Crystals that contain zinc: volume per atom, density and band gap

Calculated values of the volume per atom, density and band gap are reported here for 10 crystals that contain zinc. All calculations used revPBE+D3(BJ) as implemented in CP2K 2026.2.

<table>
<tr><th>crystal</th><th>structure</th><th>volume per atom (Å³)</th><th>density (g/cm³)</th><th>band gap (eV)</th></tr>
<tr><td>Mg3ZnO4</td><td>P4/mmm</td><td>9.56</td><td>4.4</td><td>2.53</td></tr>
<tr><td>ZnF2</td><td>fluorite</td><td>10.89</td><td>5.3</td><td>3.42</td></tr>
<tr><td>Ca5ZnO6</td><td>P2/m</td><td>13.16</td><td>3.8</td><td>3.37</td></tr>
<tr><td>Zn3Sb2O8</td><td>P2_1/c</td><td>13.40</td><td>5.4</td><td>0.95</td></tr>
<tr><td>ZnF2</td><td>rutile</td><td>12.14</td><td>4.7</td><td>3.58</td></tr>
<tr><td>ZnAl2O4</td><td>spinel</td><td>9.46</td><td>4.6</td><td>4.16</td></tr>
<tr><td>ZnS</td><td>wurtzite</td><td>19.22</td><td>4.2</td><td>2.35</td></tr>
<tr><td>ZnAg</td><td>P4/mmm</td><td>14.90</td><td>9.7</td><td>0.00</td></tr>
<tr><td>ZnIn2O4</td><td>spinel</td><td>13.11</td><td>6.5</td><td>1.25</td></tr>
<tr><td>Rb4ZnAsP</td><td>R3m</td><td>39.79</td><td>3.1</td><td>0.83</td></tr>
</table>

In general, the volume per atom is smaller where the band gap is larger, although the trend is not strict. ZnF2 (rutile) and Mg3ZnO4 run against this tendency. The band gap of ZnF2 (rutile) is larger (3.58 eV against 2.53 eV), yet its volume per atom is larger (12.14 Å³ against 9.56 Å³). In terms of band gap, ZnAl2O4 (4.16 eV) and ZnAg (0.00 eV) mark the two ends of the range.